## Calculated Fermi velocities of crystals that contain tantalum

FLEUR calculations with WC give the Fermi velocities listed here for 13 crystals that contain tantalum. Atomic positions and cells were first relaxed with r2SCAN. Mean atomic mass is fixed by the formula, so it is not a result of these calculations.

| crystal | mean atomic mass (u) | mean Fermi velocity (×10⁵ m/s) |
|---|---|---|
| TaB2 (P6/mmm) | 68 | 8.73 |
| TaMoSiC (R3m) | 79 | 3.75 |
| TiTaC (P3m1) | 80 | 2.66 |
| TaNbAsP (Imm2) | 95 | 3.38 |
| TaNbC (P3m1) | 95 | 3.50 |
| HfTaC2 (R-3m) | 96 | 7.32 |
| TaC (P6_3/mmc) | 96 | 6.26 |
| TaC (NiAs type) | 96 | 4.75 |
| TaC (WC type) | 96 | 3.67 |
| TaWSiC (R3m) | 101 | 4.19 |
| TaP (WC type) | 106 | 4.14 |
| TiTaAlW (P4mm) | 110 | 2.81 |
| TiTaW2 (Pmmm) | 149 | 4.42 |

Between the Fermi velocity and the mean atomic mass of these crystals no clear connection appears. The highest Fermi velocity belongs to TaB2 (8.73 ×10⁵ m/s), the lowest to TiTaC (2.66 ×10⁵ m/s). Split by whether they contain titanium, the crystals give mean Fermi velocity values of 3.30 ×10⁵ m/s (3 crystals) and 4.97 ×10⁵ m/s (the rest).